# Formation energy, minimum direct gap and mean nearest-neighbour distance across crystals of three elements

For 13 crystals of three elements, we calculated the formation energy, minimum direct gap and mean nearest-neighbour distance with r2SCAN, using VASP, and collect the results here.

| crystal | formation energy (eV/atom) | minimum direct gap (eV) | mean nearest-neighbour distance (Å) |
|---|---|---|---|
| LiMgF3 (cubic perovskite) | -3.38 | 7.474 | 2.0810 |
| Li3ClO (Pm-3m) | -2.01 | 5.609 | 2.0865 |
| La4NiO8 (Cmmm) | -3.11 | 0.955 | 2.0927 |
| Sc2GaN3 (P6_3/mmc) | -1.46 | 1.866 | 2.0950 |
| NaTaO3 (cubic perovskite) | -2.90 | 3.542 | 2.1379 |
| Y2Ga3N5 (Immm) | -0.77 | 0.709 | 2.1770 |
| Al3InS6 (Cm) | -1.10 | 1.848 | 2.2963 |
| NaGaS2 (I-42d) | -1.14 | 3.284 | 2.4029 |
| Mg5SeS4 (I-4m2) | -1.61 | 3.731 | 2.4634 |
| NaAgSe (I4/mmm) | -0.66 | 2.399 | 2.5951 |
| K4ZnAs2 (C222_1) | -0.58 | 1.319 | 2.9241 |
| Rb6Br4O (R-3c) | -1.84 | 1.993 | 3.0065 |
| Pb8TeSe7 (C2/m) | -0.65 | 0.619 | 3.0924 |

Crystals with a higher formation energy tend to have a larger mean nearest-neighbour distance as well. Y2Ga3N5 runs against this trend: its formation energy is higher than that of Rb6Br4O (-0.77 eV/atom against -1.84 eV/atom), yet its mean nearest-neighbour distance, at 2.1770 Å, is smaller than the 3.0065 Å of Rb6Br4O. Taken as a group, the 4 crystals that contain oxygen have a mean formation energy of -2.46 eV/atom, while the others have one of -1.26 eV/atom.